**Point defects in crystals that contain indium: calculated density of states near the Fermi level and maximum shift of a host atom**

The table below lists the density of states near the Fermi level and maximum shift of a host atom of 10 point defects in crystals that contain indium, which I calculated with PBEsol in VASP.

| crystal | crystal structure | defect | DOS within 0.4 eV of the Fermi level (states/eV per atom) | max. shift of a host atom (Å) |
|---|---|---|---|---|
| InFeO3 | P6_3/mmc | Fe vacancy, cell of 29 atoms | 0.428 | 0.4 |
| In3Ni2 | P-3m1 | In vacancy (11-fold site), cell of 29 atoms | 0.419 | 0.3 |
| Mg3In | Cu3Au type | B interstitial, cell of 33 atoms | 0.385 | 0.1 |
| GaInTe2 | R-3m | Ga-on-Te antisite, cell of 28 atoms | 0.354 | 0.2 |
| YSc3AlInAs6 | Pmm2 | As vacancy (site 3 of 6), cell of 23 atoms | 0.354 | 0.9 |
| Ti2InN3 | P-3m1 | In-on-Ti antisite, cell of 24 atoms | 0.278 | 0.1 |
| MgZrInC | P-6m2 | In-on-Mg antisite, cell of 32 atoms | 0.273 | 0.1 |
| Al3In3As2N4 | P3m1 | N vacancy (site 3 of 4), cell of 35 atoms | 0.141 | 0.1 |
| InN | rock salt | C interstitial, cell of 33 atoms | 0.129 | 0.6 |
| YInN2 | P4/mmm | In interstitial, cell of 33 atoms | 0.119 | 0.8 |

The maximum shift of a host atom did not follow the density of states near the Fermi level in any clear way here.